# Results for crystals that contain tellurium: longitudinal speed of sound and volume per atom

For 11 crystals that contain tellurium, longitudinal speed of sound and volume per atom were calculated with PBEsol in GPAW 26.7.0 and are tabulated below. Mean atomic masses come directly from the formulas, not from the calculations.

```json
[
  {"crystal": "CdHg3Te4", "structure": "P-43m", "longitudinal speed of sound (km/s)": 2.867, "volume per atom (Å³)": 34.370, "mean atomic mass (u)": 153.07},
  {"crystal": "Tl2Te5", "structure": "I4/m", "longitudinal speed of sound (km/s)": 2.162, "volume per atom (Å³)": 33.416, "mean atomic mass (u)": 149.54},
  {"crystal": "CdHg2Te2Se", "structure": "P3m1", "longitudinal speed of sound (km/s)": 2.950, "volume per atom (Å³)": 32.458, "mean atomic mass (u)": 141.29},
  {"crystal": "InCdBiTe", "structure": "R3m", "longitudinal speed of sound (km/s)": 2.994, "volume per atom (Å³)": 35.796, "mean atomic mass (u)": 140.95},
  {"crystal": "AlCdAgHgTe4", "structure": "I-4", "longitudinal speed of sound (km/s)": 3.282, "volume per atom (Å³)": 31.932, "mean atomic mass (u)": 119.78},
  {"crystal": "LiIn2AgTe4", "structure": "I-4", "longitudinal speed of sound (km/s)": 3.042, "volume per atom (Å³)": 32.526, "mean atomic mass (u)": 106.86},
  {"crystal": "GeTe", "structure": "R3m", "longitudinal speed of sound (km/s)": 3.772, "volume per atom (Å³)": 25.989, "mean atomic mass (u)": 100.11},
  {"crystal": "Cu4SiGeTe6", "structure": "Cm", "longitudinal speed of sound (km/s)": 3.915, "volume per atom (Å³)": 25.797, "mean atomic mass (u)": 93.37},
  {"crystal": "Ga2CuAgTe2Se2", "structure": "C2", "longitudinal speed of sound (km/s)": 3.880, "volume per atom (Å³)": 25.593, "mean atomic mass (u)": 90.50},
  {"crystal": "BaTeS2", "structure": "P-42_1m", "longitudinal speed of sound (km/s)": 3.935, "volume per atom (Å³)": 25.680, "mean atomic mass (u)": 82.26},
  {"crystal": "Li2Ga2Te3Se", "structure": "Fmm2", "longitudinal speed of sound (km/s)": 3.329, "volume per atom (Å³)": 27.418, "mean atomic mass (u)": 76.89}
]
```

BaTeS2 shows the highest longitudinal speed of sound here (3.935 km/s), while Tl2Te5 shows the lowest (2.162 km/s). Crystals whose longitudinal speed of sound is higher tend to have a smaller volume per atom. One case against the tendency is InCdBiTe versus Tl2Te5: longitudinal speed of sound 2.994 km/s against 2.162 km/s, but volume per atom 35.796 Å³ against 33.416 Å³, so the volume per atom of InCdBiTe is larger.